The following Debye temperature, Young's modulus and longitudinal speed of sound of 11 crystals that contain lanthanum were calculated with VASP 6.6.1 at the PBEsol level.

```
crystal	structure	elastic Debye temperature (K)	Young's modulus (GPa)	longitudinal speed of sound (km/s)
LiLa	P4/mmm	179.78	30.4	3.05
LaHg3	Cu3Au type	134.46	46.0	2.61
La3Pb	Cu3Au type	181.76	63.1	3.08
LaGa2Ag3O6	C2/m	324.56	102.8	4.99
LaCN2F	Cmcm	403.03	108.6	5.61
LaScAl4	F-43m	403.11	111.4	5.82
La3AlN	Pm-3m	309.28	112.5	4.70
LaNi2Si2	I4/mmm	409.99	162.7	5.75
LaTaSiGeO8	I-4m2	501.63	198.3	6.85
LaGaO3	cubic perovskite	563.38	275.9	6.79
LaScAl2O6	P4/mmm	736.96	318.8	8.33
```

The longitudinal speeds of sound span 2.61 km/s (LaHg3) to 8.33 km/s (LaScAl2O6). The longitudinal speed of sound tends to follow the Debye temperature: a higher Debye temperature usually comes with a higher longitudinal speed of sound. The tendency does not hold for LaNi2Si2 and LaScAl4. With a higher Debye temperature (409.99 K against 403.11 K), LaNi2Si2 still has a lower longitudinal speed of sound (5.75 km/s against 5.82 km/s).